Calculated volumes per atom of crystals of two elements

For 8 crystals of two elements, we report the volumes per atom as obtained from calculations with LAK, run in VASP 6.6.1. The mean atomic mass is included for reference and comes from the formula, not from the calculations.

| crystal | mean atomic mass (u) | volume per atom (Å³) |
|---|---|---|
| TiSe (zinc blende) | 63 | 24.49 |
| ZnS (zinc blende) | 49 | 20.33 |
| GaSb (zinc blende) | 96 | 30.63 |
| PbTe (rock salt) | 167 | 37.78 |
| ZnSe (zinc blende) | 72 | 23.80 |
| TaCo3 (Cu3Au type) | 89 | 12.59 |
| BN (zinc blende) | 12 | 5.97 |
| EuS (rock salt) | 92 | 26.42 |

A higher mean atomic mass mostly goes together with a larger volume per atom in this set, with some exceptions. Set against TiSe, TaCo3 breaks the pattern: with 89 u its mean atomic mass is higher than the 63 u of TiSe, but with 12.59 Å³ its volume per atom is smaller than the 24.49 Å³ of TiSe.